We report the maximum atomic spin moment and maximum gap near the Fermi level of 10 point defects in crystals that contain oxygen. The values were obtained from PBEsol calculations in VASP. Before these calculations, the structures were relaxed with LDA, which is a different method.

| crystal | crystal structure | defect | max. spin moment of an atom (μB) | max. gap near the Fermi level (eV) |
|---|---|---|---|---|
| BaSrTiSnO6 | F-43m | La-doped, cell of 40 atoms | 0.22 | 3.4 |
| WPbO4 | I4_1/a | W-on-Pb antisite, cell of 24 atoms | 1.30 | 1.9 |
| GeO2 | P3_221 | 11.1% Al | 0.20 | 3.3 |
| AgTcO4 | I4_1/a | Ag vacancy, cell of 23 atoms | 0.19 | 1.5 |
| NaAlH2CO5 | Imma | F interstitial, cell of 41 atoms | 0.28 | 5.2 |
| Ti2NbVO8 | Cm | Pb-doped, cell of 36 atoms | 1.41 | 1.1 |
| Si3GeO8 | C2 | Si vacancy (site 2 of 2), cell of 23 atoms | 0.77 | 2.7 |
| ZrO2 | P2_1/c | La-doped, cell of 24 atoms | 0.13 | 3.7 |
| InCuO2 | P6_3/mmc | 6.25% N | 0.18 | 0.5 |
| NaLiNb2O6 | R3 | Na-on-Nb antisite (site 2 of 2), cell of 40 atoms | 0.60 | 2.2 |

The maximum gap near the Fermi level is largest for the F interstitial in NaAlH2CO5 and smallest for InCuO2 with 6.25% N. We find no clear link between the maximum atomic spin moment and the maximum gap near the Fermi level in this set.